The table lists electron affinity, ionisation energy, band gap and surface energy for 8 films that contain phosphorus, calculated with PBEsol in VASP 6.6.1.

| crystal | crystal structure | film | electron affinity (eV) | ionisation energy (eV) | band gap (eV) | surface energy (J/m²) |
|---|---|---|---|---|---|---|
| Ga3In2As4P(11-20) | R3m | 6.1 Å | 4.739 | 5.049 | 0.310 | 0.661 |
| Mg2Be4P3N(010) | Cm | 7.0 Å | 3.469 | 4.859 | 1.390 | 0.652 |
| AlInP2(010) | Cm | 6.0 Å | 4.418 | 5.629 | 1.211 | 0.790 |
| Ag3PS4(100) | Pmn2_1 | 7.5 Å | 3.623 | 5.719 | 2.096 | 0.304 |
| AlGa2InP4(010) | Cm | 5.9 Å | 4.540 | 5.632 | 1.092 | 0.791 |
| Al3GaP4(010) | Cm | 3.9 Å | 3.864 | 5.954 | 2.090 | 0.759 |
| Ga4SbAsP2(010) | Cm | 4.0 Å | 3.742 | 5.256 | 1.514 | 0.551 |
| Al3In2AsP4(11-20) | R3m | 6.0 Å | 4.954 | 5.495 | 0.541 | 0.840 |

As a rule, where the band gap is larger, the electron affinity is smaller. Not every pair follows the rule. The band gap of Al3GaP4(010) is larger than that of Mg2Be4P3N(010), 2.090 eV against 1.390 eV, yet its electron affinity, 3.864 eV, is larger than that of Mg2Be4P3N(010), 3.469 eV. The 4 crystals that contain indium have a mean band gap of 0.789 eV, the rest 1.772 eV.